**Films with (010) faces: electron affinity, band gap and ionisation energy**

The table lists electron affinity, band gap and ionisation energy for 7 films with (010) faces, calculated with RPBE in VASP. Geometries come from an earlier relaxation with PBEsol.

| crystal | crystal structure | film | electron affinity (eV) | band gap (eV) | ionisation energy (eV) |
|---|---|---|---|---|---|
| PtI2(010) | P2_1/c | 12.8 Å | 4.9 | 0.50 | 5.383 |
| Nb2O5(010) | Pmmn | 12.9 Å | 4.3 | 1.28 | 5.625 |
| SiGe(010) | Imm2 | 19.4 Å, H-capped | 3.8 | 0.43 | 4.271 |
| YTaO4(010) | P2_1/c | 9.9 Å | 3.5 | 3.71 | 7.232 |
| Pb6SeS5(010) | C2/m | 12.6 Å | 3.3 | 1.08 | 4.335 |
| PbF2(010) | Pnma | 7.7 Å | 2.0 | 4.43 | 6.432 |
| CaH2(010) | Pnma | 7.1 Å | 1.1 | 3.16 | 4.303 |

Crystals with a larger band gap mostly have a higher ionisation energy, with some exceptions. One exception: the band gap of CaH2(010) is larger than that of PtI2(010), 3.16 eV against 0.50 eV, yet its ionisation energy, 4.303 eV, is lower than 5.383 eV. Of all entries, PbF2(010) has the largest band gap, 4.43 eV, and SiGe(010) the smallest band gap, 0.43 eV.